Calculations with LDA in SIESTA give the electron affinity, ionisation energy and band gap of the 13 films with (001) faces listed below.

```
crystal          crystal structure                     film  electron affinity (eV)  ionisation energy (eV)  band gap (eV)
Mg2ZnCdO4(001)                   –  12 Å, Cd at the surface                   4.117                   4.761            0.6
Si(001)                    diamond          9.5 Å, H-capped                   3.990                   5.154            1.2
Ge(001)                    diamond          7.1 Å, H-capped                   3.482                   4.992            1.5
Sn(001)                    diamond          4.9 Å, H-capped                   3.746                   5.481            1.7
Na3Ag2Cl5(001)                   –  14 Å, Ag at the surface                   4.234                   5.989            1.8
TiO2(001)                     Pbcn                    7.3 Å                   4.679                   6.810            2.1
NbInO4(001)                   P2/c                    5.1 Å                   4.636                   7.036            2.4
ZrTiO4(001)                 I4_1/a                    7.8 Å                   4.356                   7.477            3.1
SiO2(001)                 P4_12_12                    8.6 Å                   4.474                   8.236            3.8
SrWO4(001)                  I4_1/a                    5.9 Å                   2.706                   7.030            4.3
Ba2Ca3Cl10(001)                  –  10 Å, Ba at the surface                   0.639                   5.266            4.6
Li2TiF6(001)              P4_2/mnm                    4.5 Å                   3.623                   8.413            4.8
NaCl(001)                rock salt                   14.0 Å                   1.363                   6.597            5.2
```

Of all entries, NaCl(001) shows the largest band gap and Mg2ZnCdO4(001) the smallest band gap. In general, the ionisation energy is higher where the band gap is larger, though not in every case. Ba2Ca3Cl10(001) and TiO2(001) go against the tendency. With 4.6 eV against 2.1 eV, the band gap of Ba2Ca3Cl10(001) is larger, while its ionisation energy, 5.266 eV, is lower than that of TiO2(001), 6.810 eV.